Data set of defect formation energy and density of states near the Fermi level for point defects in crystals that contain selenium

This data set lists the defect formation energy and density of states near the Fermi level of 6 point defects in crystals that contain selenium, all calculated with LDA in VASP.

\begin{tabular}{lrrrr}
\hline
crystal & crystal structure & defect & defect formation energy (eV) & DOS within 0.4 eV of the Fermi level (states/eV per atom) \\
\hline
Sc2ZrAs2Se2 & Pmmm & Se-on-As antisite (4-fold site), cell of 28 atoms & -1.43 & 0.33 \\
RbCaLi2Se4 & I4mm & Rb interstitial, cell of 33 atoms & 0.00 & 0.10 \\
Mg4P2Se & P4/mmm & P vacancy, cell of 27 atoms & 0.31 & 0.24 \\
Cr2CuSe4 & spinel & Cu vacancy, cell of 27 atoms & 0.57 & 0.43 \\
LaSe & rock salt & Se vacancy, cell of 31 atoms & 0.65 & 0.63 \\
HgPt2Se3 & P-3m1 & Se vacancy, cell of 35 atoms & 2.81 & 0.23 \\
\hline
\end{tabular}

In this table, the defect formation energy and the density of states near the Fermi level show no clear relation to each other. The defect formation energy ranges from -1.43 eV for the Se-on-As antisite in Sc2ZrAs2Se2 to 2.81 eV for the Se vacancy in HgPt2Se3.

All defects are treated as neutral. Their energies refer to atoms exchanged with the pure elements.